### Band gaps for crystals of three elements: calculated values

Here we have 6 crystals of three elements. Their band gaps were computed with revTPSS, using VASP. The structures used here had already been relaxed with rVV10. The mean atomic mass in the table is not a calculated result: it follows directly from the chemical formula.

| crystal | band gap (eV) | mean atomic mass (u) |
|---|---|---|
| Si3Sn4C9 (P3m1) | 0.00 | 41.70 |
| Sc2Ge2Se5 (P-3m1) | 0.84 | 70.00 |
| Sc2Ge2Te5 (P-3m1) | 0.77 | 97.02 |
| Ge2As2Te5 (P-3m1) | 0.34 | 103.68 |
| Ge2As2Te5 (P3m1) | 0.00 | 103.68 |
| WMoTe4 (Cm) | 0.82 | 131.70 |

There is no obvious pattern linking the mean atomic mass to the band gap in these results.